Comparing density of states near the Fermi level and mean nearest-neighbour distance across crystals of space group P4/mmm

The table below gives the density of states near the Fermi level and mean nearest-neighbour distance for 16 crystals of space group P4/mmm. All numbers come from rSCAN calculations run in VASP 6.6.1.

| crystal | DOS within 0.2 eV of the Fermi level (states/eV per atom) | mean nearest-neighbour distance (Å) |
|---|---|---|
| Sc2PBr | 1.1 | 2.90 |
| TaNbMo2 | 0.6 | 2.78 |
| NbRhIr2 | 0.4 | 2.75 |
| ReMo3 | 0.8 | 2.72 |
| NiW | 0.8 | 2.64 |
| NiMo | 1.0 | 2.62 |
| NbNi2Rh | 0.5 | 2.61 |
| Al4GaIr5 | 0.3 | 2.59 |
| Fe2CoNi | 1.0 | 2.45 |
| CdHgO2 | 0.1 | 2.40 |
| Li2PbAsN | 0.5 | 2.29 |
| ZrHfN2 | 0.3 | 2.27 |
| Ti3GeSnC3 | 0.2 | 2.26 |
| Sr2NbSnO6 | 0.3 | 2.20 |
| Al2SnPbO6 | 0.2 | 1.99 |
| SbO2F | 0.1 | 1.93 |

The mean nearest-neighbour distance and the density of states near the Fermi level seem to rise together. There may be exceptions to this. One exception can be seen when NbRhIr2 is compared with Fe2CoNi. NbRhIr2 has the larger mean nearest-neighbour distance, 2.75 Å against 2.45 Å. But its density of states near the Fermi level is lower, 0.4 states/eV per atom against 1.0 states/eV per atom. A similar mean nearest-neighbour distance does not mean a similar density of states near the Fermi level. NiMo and Al4GaIr5 show this with a mean nearest-neighbour distance of 2.62 Å and 2.59 Å, but a density of states near the Fermi level of 1.0 states/eV per atom and 0.3 states/eV per atom. Sc2PBr has a mean nearest-neighbour distance of 2.90 Å. This is the largest mean nearest-neighbour distance in the table. SbO2F has the smallest mean nearest-neighbour distance, at 1.93 Å. The calculations say nothing about whether a crystal can be made. Some of the crystals in this list are only on paper.